We calculated the effective hole mass and maximum zone-centre phonon frequency without LO shift of 7 crystals of space group P-4m2 with AM05 in SIESTA. The table collects the results.

| crystal | hole mass (mₑ) | max. phonon at Γ, no LO shift (cm⁻¹) |
|---|---|---|
| ZnCdTe2 | 0.169 | 176 |
| ZnCdSe2 | 0.194 | 206 |
| NaLiHgTe2 | 0.216 | 285 |
| CdZnS2 | 0.342 | 305 |
| KMgScN2 | 1.637 | 507 |
| YGaN2 | 1.380 | 597 |
| GaBN2 | 0.552 | 947 |

Crystals with a higher maximum zone-centre phonon frequency without LO shift tend to have a larger effective hole mass. Compared with KMgScN2, GaBN2 has the higher maximum zone-centre phonon frequency without LO shift (947 cm⁻¹ against 507 cm⁻¹), yet its effective hole mass is smaller, at 0.552 mₑ against 1.637 mₑ. For the 3 crystals that contain nitrogen, the mean effective hole mass is 1.190 mₑ, compared with 0.230 mₑ for the rest. The effective hole mass is largest for KMgScN2 (1.637 mₑ) and smallest for ZnCdTe2 (0.169 mₑ).